Net spin moment per atom, density of states near the Fermi level and Fermi velocity for a set of crystals of space group P-6m2 that contain nitrogen

Listed here are the net spin moment per atom, density of states near the Fermi level and Fermi velocity of 6 crystals of space group P-6m2 that contain nitrogen, as obtained from PBEsol calculations run in VASP 6.6.1.

\begin{tabular}{lrrr}
\hline
crystal & net moment per atom (μB) & DOS within 0.2 eV of the Fermi level (states/eV per atom) & mean Fermi velocity (×10⁵ m/s) \\
\hline
CrWN2 & 0.09 & 0.788 & 3.40 \\
TiPbN2 & 0.25 & 0.718 & 3.05 \\
CrMoN2 & 0.26 & 0.635 & 2.74 \\
Mn2AsN & 0.50 & 0.795 & 2.30 \\
TaCrN2 & 0.18 & 0.615 & 2.12 \\
Fe3N & 0.67 & 1.217 & 2.08 \\
\hline
\end{tabular}

No crystal in the table exceeds the net spin moment per atom of Fe3N, which is 0.67 μB, and none falls below that of CrWN2, which is 0.09 μB. In most cases, the crystals with a higher Fermi velocity are those with a smaller net spin moment per atom.

One exception is CrMoN2. Its Fermi velocity is higher than that of TaCrN2 (2.74 ×10⁵ m/s against 2.12 ×10⁵ m/s), and still its net spin moment per atom, at 0.26 μB, is larger than that of TaCrN2, at 0.18 μB. Although TaCrN2 and Fe3N agree closely in Fermi velocity (2.12 ×10⁵ m/s, 2.08 ×10⁵ m/s), they differ clearly in net spin moment per atom (0.18 μB, 0.67 μB). The mean net spin moment per atom is 0.18 μB for the 3 crystals that contain chromium and 0.47 μB for all others.